### Density and elastic constant C33 in a set of crystals of space group P6/mmm

The density and elastic constant C33 tabulated here were calculated for 14 crystals of space group P6/mmm. The calculations used PBE and were run in the unnamed code.

| crystal | density (g/cm³) | C33 (GPa) |
|---|---|---|
| LiHgC12 | 3.01 | 2.0 |
| LiCdC12 | 2.23 | 2.1 |
| LiZnC12 | 1.91 | 2.3 |
| LiAgC12 | 2.32 | 4.3 |
| LiMgC12 | 2.37 | 88.9 |
| LaZn3Si2 | 5.86 | 132.1 |
| CaCu5 | 6.46 | 175.5 |
| CaPd5 | 8.60 | 222.5 |
| MgB2 | 2.64 | 257.1 |
| ZrBe5 | 3.63 | 269.3 |
| HfBe5 | 6.09 | 284.4 |
| CdCo6Ge6 | 8.57 | 369.6 |
| HfB2 | 11.12 | 448.3 |
| Co6MoSi6 | 6.78 | 507.8 |

Crystals with a higher elastic constant C33 tend, on the whole, to have a higher density as well. An exception is LiAgC12 compared with LiHgC12: although the elastic constant C33 of LiAgC12 is higher (4.3 GPa against 2.0 GPa), its density is lower (2.32 g/cm³ against 3.01 g/cm³).